Poisson's ratio, Young's modulus and formation energy across crystals that contain zinc

For 11 crystals that contain zinc, we calculated the Poisson's ratio, Young's modulus and formation energy with SevenNet-l3i5, using SevenNet 0.13.0, and collect the results here. No calculation is needed for the mean atomic mass, which the formula fixes.

| crystal | mean atomic mass (u) | Poisson's ratio | Young's modulus (GPa) | formation energy (eV/atom) |
|---|---|---|---|---|
| ZnSnN2 (P2_1/c) | 53.0 | 0.324 | 128 | 0.058 |
| Na6ZnAlSn (C2/m) | 38.8 | 0.401 | 10 | -0.049 |
| ZnNiSn2 (P-3m1) | 90.4 | 0.348 | 59 | -0.180 |
| Zn3HgTe3S (Pmm2) | 101.4 | 0.328 | 47 | -0.422 |
| MgZnHg2Se4 (I-42m) | 100.8 | 0.349 | 41 | -0.569 |
| Zn7Se5S2 (R3m) | 65.5 | 0.332 | 62 | -0.738 |
| ZnPbPF (P4/nmm) | 80.6 | 0.409 | 37 | -0.946 |
| MgZnGe2O6 (R3) | 33.1 | 0.309 | 185 | -1.841 |
| Zn2Al2GaInO8 (C2/m) | 35.5 | 0.300 | 201 | -2.095 |
| ZrZnO3 (R3c) | 40.9 | 0.323 | 154 | -2.494 |
| ScZnAlO4 (R3m) | 28.8 | 0.328 | 181 | -2.738 |

Of all entries, Zn2Al2GaInO8 has the highest Young's modulus, at 201 GPa, and Na6ZnAlSn the lowest, at 10 GPa. On the whole, entries whose Young's modulus is higher show a lower Poisson's ratio. Zn7Se5S2 runs against this trend: its Young's modulus is higher than that of Zn3HgTe3S (62 GPa against 47 GPa), yet its Poisson's ratio, at 0.332, is higher than the 0.328 of Zn3HgTe3S.